## Minimum direct gaps across crystals of three elements

For 14 crystals of three elements we calculated the minimum direct gaps with PBE+D3(BJ) in VASP, and the table collects those values. The structures weren't relaxed again. They had been relaxed with PBEsol before. Unlike the other values, the mean atomic mass doesn't come from a calculation. The formula fixes it.

| crystal | structure | minimum direct gap (eV) | mean atomic mass (u) |
|---|---|---|---|
| ZnCd2Te3 | P3m1 | 0.783 | 112 |
| BaIF | P4/nmm | 3.877 | 94 |
| CsKBr2 | P-3m1 | 4.406 | 83 |
| CsRbCl2 | P4/mmm | 4.914 | 72 |
| Cu5BrCl4 | I4/mmm | 1.441 | 54 |
| Na3Ag2Cl5 | Immm | 2.138 | 46 |
| Na3Cu5O4 | Cm | 0.914 | 38 |
| Na5BrCl4 | R-3m | 4.292 | 34 |
| LiCuS2 | Pnnm | 0.913 | 34 |
| MgZnO2 | Cm | 1.972 | 30 |
| Mg5CdO6 | Cm | 2.378 | 27 |
| SiGeO4 | Pmn2_1 | 2.818 | 27 |
| Na3LiS4 | P-6m2 | 1.183 | 26 |
| Si5GeN8 | I-4 | 3.838 | 23 |

Knowing the mean atomic mass of a crystal in this table doesn't really tell you much about its minimum direct gap. The 3 crystals that contain copper have a mean minimum direct gap of 1.089 eV, and the rest have one of 2.964 eV. The minimum direct gap spans from 0.783 eV for ZnCd2Te3 up to 4.914 eV for CsRbCl2.